# Computed change in volume per atom and maximum gap near the Fermi level of selected carbon-doped crystals

The table below lists the change in volume per atom and maximum gap near the Fermi level of 10 carbon-doped crystals, calculated with r2SCAN in the unnamed plane-wave code.

<table>
<tr><th>crystal</th><th>crystal structure</th><th>defect</th><th>change in volume (%)</th><th>max. gap near the Fermi level (eV)</th></tr>
<tr><td>ZrSiO4</td><td>I4_1/amd</td><td>C-doped, cell of 36 atoms</td><td>1.3</td><td>1.8</td></tr>
<tr><td>Sc4In3N7</td><td>C2/m</td><td>C-doped, cell of 28 atoms</td><td>0.8</td><td>1.5</td></tr>
<tr><td>ScAlGa4N6</td><td>Cm</td><td>C-doped, cell of 36 atoms</td><td>0.8</td><td>1.3</td></tr>
<tr><td>Al2InN3</td><td>Cm</td><td>C-doped, cell of 36 atoms</td><td>0.8</td><td>0.9</td></tr>
<tr><td>YSc2InN4</td><td>I-4m2</td><td>C-doped, cell of 32 atoms</td><td>0.7</td><td>0.6</td></tr>
<tr><td>GaN</td><td>zinc blende</td><td>C-doped, cell of 32 atoms</td><td>0.7</td><td>2.0</td></tr>
<tr><td>Ta2O5</td><td>Cmmm</td><td>C-doped, cell of 28 atoms</td><td>0.2</td><td>1.3</td></tr>
<tr><td>Hg2SiGeP4</td><td>I-4</td><td>C-doped, cell of 40 atoms</td><td>-2.3</td><td>1.0</td></tr>
<tr><td>CuInS2</td><td>I-42d</td><td>C-doped, cell of 32 atoms</td><td>-2.5</td><td>0.3</td></tr>
<tr><td>Si2Ge3Sn</td><td>I-4m2</td><td>C-doped, +1% biaxial strain in the (001) plane, cell of 30 atoms</td><td>-2.5</td><td>0.3</td></tr>
</table>

Crystals with a larger change in volume per atom mostly also have a larger maximum gap near the Fermi level. For C-doped ScAlGa4N6 (change in volume per atom 0.8 %, maximum gap near the Fermi level 1.3 eV) and C-doped GaN (change in volume per atom 0.7 %, maximum gap near the Fermi level 2.0 eV), the tendency fails: the larger change in volume per atom belongs to C-doped ScAlGa4N6, yet its maximum gap near the Fermi level is smaller.